Point defects in crystals that contain hafnium and their calculated defect formation energy, maximum shift of a host atom and gap between filled and empty levels

The table lists the defect formation energy, maximum shift of a host atom and gap between filled and empty levels of 11 point defects in crystals that contain hafnium. All values were calculated with PBEsol in the unnamed code.

```
crystal     crystal structure                                                      defect  defect formation energy (eV)  max. shift of a host atom (Å)  gap between filled and empty levels (eV)
HfSn3SeS7                 R3m                   S vacancy (site 2 of 3), cell of 23 atoms                         1.315                            0.5                                     0.213
HfSi4C5                   I-4  Si-on-C antisite (next to 1 Hf and 3 Si), cell of 40 atoms                         2.872                            0.7                                     0.947
SrHfO3                   Pnma                   O vacancy (site 1 of 2), cell of 39 atoms                         6.757                            0.1                                     0.739
HfSn3O8                  C222                           Hf interstitial, cell of 37 atoms                         0.350                            1.7                                     0.499
ZrHfTi2O8                  Pm                   O vacancy (site 3 of 8), cell of 23 atoms                         5.986                            0.2                                     0.370
ZrHf2Sn3N8                 P1           Zr-on-Sn antisite (site 2 of 3), cell of 28 atoms                        −3.850                            0.0                                     1.505
Hf2InPt2Sb              I-42d                           Li interstitial, cell of 25 atoms                         0.420                            0.1                                     0.000
Ba3ZrHf2O9             P4/mmm                  Ba vacancy (site 1 of 2), cell of 29 atoms                         8.996                            0.1                                     0.000
Hf2AlPt2Sb              I-42d                         Hf-on-Pt antisite, cell of 24 atoms                         6.578                            0.5                                     0.000
Hf2GeSnO8                Immm   O vacancy (next to 1 Ge, 1 Hf and 1 Sn), cell of 35 atoms                         4.312                            0.6                                     1.161
ThHf2O6                 P-31m                                 O vacancy, cell of 26 atoms                         6.829                            0.1                                     1.038
```

Knowing the defect formation energy of a crystal in this table says little about its maximum shift of a host atom. The Hf interstitial in HfSn3O8 shows the largest maximum shift of a host atom in the table, with 1.7 Å. The Zr-on-Sn antisite in ZrHf2Sn3N8 lies at the other end, with 0.0 Å.